## Electron affinity and ionisation energy of films with (11-20) faces that contain arsenic

The table lists the electron affinity and ionisation energy of 10 films with (11-20) faces that contain arsenic, calculated with PBE in Quantum ESPRESSO. The structures were not relaxed with the method used here but were obtained earlier with PBEsol.

| crystal | crystal structure | film | electron affinity (eV) | ionisation energy (eV) |
|---|---|---|---|---|
| AlAs(11-20) | wurtzite | 10.0 Å | 3.905 | 5.451 |
| In2AsP(11-20) | P3m1 | 8.4 Å | 3.906 | 5.231 |
| GaInSbAs(11-20) | R3m | 8.6 Å | 3.910 | 4.715 |
| Ga3SbAsP(11-20) | P3m1 | 8.1 Å | 3.981 | 4.846 |
| Mg2AsI(11-20) | R3m | 11.0 Å | 3.664 | 4.926 |
| B3BiSbAs(11-20) | P3m1 | 7.3 Å | 4.377 | 4.587 |
| AlInAsP(11-20) | R3m | 8.1 Å | 4.001 | 5.301 |
| AlGaAsP(11-20) | – | 8 Å, As at the surface | 4.145 | 5.203 |
| GaInAs2(11-20) | R3m | 8.3 Å | 3.888 | 4.922 |
| Al2SbAs(11-20) | R3m | 6.3 Å | 5.017 | 5.041 |

The table shows no clear relation between ionisation energy and electron affinity.